**Crystals that contain carbon: mean nearest-neighbour distance, bulk modulus, Young's modulus and Debye temperature**

This section reports calculated values of the mean nearest-neighbour distance, bulk modulus, Young's modulus and Debye temperature for 6 crystals that contain carbon. All calculations were carried out in SevenNet at the SevenNet-0 level.

| crystal | mean nearest-neighbour distance (Å) | bulk modulus (GPa) | Young's modulus (GPa) | elastic Debye temperature (K) |
|---|---|---|---|---|
| Si6GeSnC6 (R3m) | 1.945 | 154.01 | 173.92 | 577.44 |
| ScTaC2 (R-3m) | 2.266 | 242.22 | 313.53 | 545.12 |
| NbSi7C8 (Cm) | 1.901 | 194.86 | 254.68 | 778.62 |
| TaNbC2 (Imm2) | 2.275 | 259.72 | 288.40 | 473.05 |
| Ta2NbC3 (Amm2) | 2.272 | 264.84 | 287.09 | 449.61 |
| TaNbC2 (Fd-3m) | 2.241 | 306.34 | 349.90 | 518.72 |

The data suggest an inverse link between mean nearest-neighbour distance and Debye temperature, in the sense that a lower Debye temperature is mostly found together with a larger mean nearest-neighbour distance. The trend does not hold for all pairs. The mean nearest-neighbour distance of ScTaC2 is larger than that of TaNbC2 (Fd-3m) (2.266 Å against 2.241 Å), but its Debye temperature is higher (545.12 K against 518.72 K).